The table lists the change in volume per atom and distance to the site's neighbours of 10 point defects in crystals that contain aluminium. We calculate all values with PET-OMat-S in UPET 0.3.1.

| crystal | crystal structure | defect | change in volume (%) | mean distance to neighbours (Å) |
|---|---|---|---|---|
| AlAg | Pm | 12.5% Zn, +1.5% biaxial strain in the (001) plane | -0.189 | 2.8772 |
| Al3CuP2Se2 | P-4m2 | S-doped, cell of 32 atoms | -0.135 | 2.4523 |
| Ti3Ta3Al2C4 | P-3m1 | Nb-doped, cell of 48 atoms | 0.089 | 2.2566 |
| Al2GaInP4 | Cm | 12.5% Si | -0.703 | 2.3061 |
| AlBN2 | P3m1 | 5.56% C, −1% biaxial strain in the (0001) plane | 0.343 | 1.7496 |
| ZnAl2 | P-3m1 | 25% Ga, −3% biaxial strain in the (0001) plane | 1.811 | 2.8680 |
| Al2CuAg | P2/m | 12.5% Ge, +2.4% biaxial strain in the (001) plane | 0.550 | 2.8525 |
| NbAlO4 | Pbcn | Sn-doped, cell of 48 atoms | 2.016 | 2.0534 |
| LaAlO3 | R-3c | 7.14% Ru | 1.047 | 2.0231 |
| AlAs | zinc blende | 25% Sn | 8.576 | 2.7111 |

For this set of crystals, knowing the change in volume per atom tells us little about the distance to the site's neighbours. At 2.8772 Å, the distance to the site's neighbours of AlAg with 12.5% Zn is the largest distance to the site's neighbours in the table. The smallest distance to the site's neighbours belongs to AlBN2 with 5.56% C, with 1.7496 Å.